Below are the surface energy and mean nearest-neighbour distance of 7 films with (101) faces that contain sulfur. All values come from PBEsol calculations run in VASP 6.6.1.

| crystal | crystal structure | film | surface energy (J/m²) | mean nearest-neighbour distance (Å) |
|---|---|---|---|---|
| TlNi2S2(101) | I4/mmm | 3.6 Å | 0.461 | 2.305 |
| NiS(101) | P4_2/mmc | 14.2 Å | 0.651 | 2.120 |
| PtS(101) | P4_2/mmc | 12.1 Å | 0.906 | 2.273 |
| TlCu2S2(101) | I4/mmm | 7.1 Å | 0.436 | 2.406 |
| YTi2S4I(101) | P4/mmm | 4.1 Å | 0.344 | 2.393 |
| Na4SeS(101) | P4/mmm | 3.8 Å | 0.264 | 2.815 |
| TlS(101) | I4/mcm | 5.1 Å | 0.232 | 2.667 |

There is a tendency for a higher surface energy to come with a smaller mean nearest-neighbour distance, with some exceptions. The trend does not hold for PtS(101) and NiS(101). The surface energy is 0.906 J/m² for PtS(101) and 0.651 J/m² for NiS(101), while the mean nearest-neighbour distance is 2.273 Å for PtS(101), which is larger than the 2.120 Å of NiS(101). Of all the crystals listed, PtS(101) has the highest surface energy at 0.906 J/m², while TlS(101) has the lowest at 0.232 J/m².